A comparison of maximum zone-centre phonon frequency without LO shift and Young's modulus across crystals of space group I4mm

The table below lists the maximum zone-centre phonon frequency without LO shift and Young's modulus of 9 crystals of space group I4mm, all calculated with PET-OMAD-S in UPET. Calculations of this kind do not show whether all of these crystals can be made, and some of them exist only on paper.

```
crystal     max. phonon at Γ, no LO shift (cm⁻¹)  Young's modulus (GPa)
Zr2Hf2TiN5                                   636                  361.3
Hf2NbCN2                                     613                  393.3
LaIrSi3                                      383                  141.3
Ti2NbCN2                                     692                  409.8
ZrHfTiN3                                     630                  372.4
ZrTi3Ge2                                     314                  143.8
TaW4Si9Ge                                    424                  370.4
Pt6GeSb                                      180                   98.8
Zr2NbCN2                                     612                  365.8
```

The highest Young's modulus in the table belongs to Ti2NbCN2 (409.8 GPa), and the lowest to Pt6GeSb (98.8 GPa). A higher Young's modulus generally goes along with a higher maximum zone-centre phonon frequency without LO shift in this set. Not every pair follows this pattern. Although Hf2NbCN2 has a higher Young's modulus than Zr2Hf2TiN5, 393.3 GPa versus 361.3 GPa, its maximum zone-centre phonon frequency without LO shift of 613 cm⁻¹ is lower than that of Zr2Hf2TiN5, which is 636 cm⁻¹. With Young's moduli of 372.4 GPa and 370.4 GPa, ZrHfTiN3 and TaW4Si9Ge are almost alike in this respect, but their maximum zone-centre phonon frequencies without LO shift, 630 cm⁻¹ and 424 cm⁻¹, are clearly apart.